For 11 bismuth-doped crystals that contain sulfur, the substitution energy, distance to the site's neighbours and change in volume per atom were calculated with MACE-MPA-0+D3(BJ). The calculations were performed with MACE, and the results are collected in the table.

```
crystal,crystal structure,defect,substitution energy (eV),mean distance to neighbours (Å),change in volume (%)
SnS2,CdI2 type,"Bi-doped, cell of 27 atoms",1.1,2.7449,1.9
W2Mo2SeS7,P3m1,"Bi-doped, cell of 48 atoms",1.6,2.8585,0.7
Zn2CdHgSe2S2,Pm,"Bi-doped, cell of 32 atoms",0.5,2.7614,0.5
WMo3S8,Pmm2,"Bi-doped, cell of 24 atoms",6.2,2.6295,2.8
Zr2HfSeS5,P3m1,"Bi-doped, cell of 36 atoms",1.7,3.0684,0.9
Sb2Te2S,P1,"Bi-doped, cell of 30 atoms",-0.2,2.7942,0.8
Mo2SeS3,P-3m1,"Bi-doped, cell of 36 atoms",1.6,2.8512,1.3
HfSn3S8,Cm,"Bi-doped, cell of 24 atoms",1.2,2.7269,1.4
Ga4Te3S,P3m1,"Bi-doped, cell of 32 atoms",1.4,2.7085,1.9
ZrHfSnS6,P3m1,"Bi-doped, cell of 36 atoms",4.6,2.7009,1.8
WMoSeS3,P3m1,"Bi-doped, cell of 24 atoms",5.3,2.6743,4.0
```

The distance to the site's neighbours ranges from 2.6295 Å for Bi-doped WMo3S8 to 3.0684 Å for Bi-doped Zr2HfSeS5. In general, a larger distance to the site's neighbours is accompanied by a smaller change in volume per atom.

Counter to this tendency, the change in volume per atom of Bi-doped Zr2HfSeS5 (0.9 %) is larger than that of Bi-doped Zn2CdHgSe2S2 (0.5 %), even though the distance to the site's neighbours of Bi-doped Zr2HfSeS5 is larger (3.0684 Å vs 2.7614 Å). The 5 crystals that contain selenium have a mean distance to the site's neighbours of 2.8428 Å, whereas the mean for the remaining crystals is 2.7175 Å. All defects were treated as neutral. Their energies are given for exchange of atoms with the pure elements.